Calculated shear modulus and effective hole mass for crystals of space group I-4

Below you find the shear modulus and effective hole mass of 10 crystals of space group I-4. None of these values were measured. They were calculated with r2SCAN in the unnamed code.

| crystal | shear modulus (GPa) | hole mass (mₑ) |
|---|---|---|
| Mg2SiSnN4 | 84 | 1.1 |
| Zn2SiSnP4 | 50 | 0.3 |
| MnGaInTe4 | 16 | 0.3 |
| AlGaAg2S4 | 20 | 0.7 |
| BaSrAgSbO6 | 44 | 1.9 |
| Al5AsP4 | 50 | 0.3 |
| Cd2SiGeAs4 | 33 | 0.1 |
| CaMgGaAgSe4 | 11 | 2.0 |
| Ga2CdO4 | 28 | 0.8 |
| ZnAlGaSiAs4 | 47 | 0.2 |

We looked for a connection between the shear modulus and the effective hole mass. In this table, none is clearly visible. The shear modulus is highest for Mg2SiSnN4. Its value is 84 GPa. The shear modulus is lowest for CaMgGaAgSe4. Its value is 11 GPa.